### Longitudinal speed of sound and bulk modulus of crystals of space group P4/mmm

Using MACE 0.3.16, the longitudinal speed of sound and bulk modulus were calculated at the MACE-MPA-0 level for 8 crystals of space group P4/mmm, and the values are summarised in the following table.

```
crystal,longitudinal speed of sound (km/s),bulk modulus (GPa)
ZrTiC2,9.1,235.8
TaNbV2C4,8.1,317.0
La2AlGaO6,7.1,196.2
Sc2AlCo,6.0,89.3
Al3Cu,5.8,99.4
Co7Pd6Pt,5.3,184.6
CuPt,4.1,171.4
LaMg2Mn,3.8,32.2
```

A higher bulk modulus is, on the whole, accompanied by a higher longitudinal speed of sound. This tendency is not without exceptions. Co7Pd6Pt has a higher bulk modulus than Sc2AlCo (184.6 GPa against 89.3 GPa), yet its longitudinal speed of sound is lower (5.3 km/s against 6.0 km/s).